For this report, the lattice parameter a and lattice parameter b of 13 crystals of space group Immm that contain carbon were calculated with r2SCAN using VASP, and the results are collected in the following table.

| crystal | a (Å) | b (Å) |
|---|---|---|
| Ta3NbSiC3 | 4.647 | 4.69 |
| Zr3CN2 | 3.275 | 4.62 |
| Hf2TaC3 | 3.231 | 4.57 |
| NbV3SiC3 | 4.458 | 4.56 |
| HfTa4C5 | 3.178 | 4.50 |
| HfTa6C7 | 3.173 | 4.49 |
| Ta6NbC7 | 3.157 | 4.47 |
| Ta2NbC3 | 3.162 | 4.47 |
| TiTa2C3 | 3.130 | 4.43 |
| HfTa2V2C5 | 3.105 | 4.41 |
| Nb3CN2 | 3.127 | 4.41 |
| Sc3CoC4 | 3.440 | 4.32 |
| Ti3CN2 | 3.017 | 4.26 |

At 4.647 Å, the lattice parameter a of Ta3NbSiC3 is the largest in the table, whereas Ti3CN2 has the smallest lattice parameter a, with 3.017 Å. The lattice parameter b and the lattice parameter a appear to be linked, since a larger lattice parameter b generally comes with a larger lattice parameter a in this set. One exception can be seen when comparing Ta6NbC7 with Sc3CoC4. Although Ta6NbC7 has the larger lattice parameter b (4.47 Å against 4.32 Å), its lattice parameter a of 3.157 Å is smaller than that of Sc3CoC4, which is 3.440 Å.